The following table gives electron affinity, band gap and mean nearest-neighbour distance for 8 films that contain fluorine. The values were obtained with PBE, as implemented in GPAW.

\begin{tabular}{lrrrrr}
\hline
crystal & crystal structure & film & electron affinity (eV) & band gap (eV) & mean nearest-neighbour distance (Å) \\
\hline
BaClF(100) & P4/nmm & 4.4 Å & 1.8 & 5.6 & 2.74 \\
SrF2(111) & fluorite & 16.9 Å & 1.3 & 6.3 & 2.53 \\
YTeF(100) & P4/nmm & 6.1 Å & 2.8 & 1.3 & 2.50 \\
BaZnPF(100) & P4/nmm & 8.3 Å & 2.6 & 1.2 & 2.48 \\
Na2ClF(110) & P4/mmm & 8.0 Å & 1.7 & 5.0 & 2.47 \\
YF3(010) & Pnma & 10.4 Å & 2.0 & 7.2 & 2.23 \\
BaSnF6(11-20) & R-3 & 3.8 Å & 3.5 & 5.5 & 2.08 \\
RbAlF4(100) & P4/mbm & 5.2 Å & 1.6 & 5.8 & 1.96 \\
\hline
\end{tabular}

In this table, the band gap and the mean nearest-neighbour distance show no clear relation.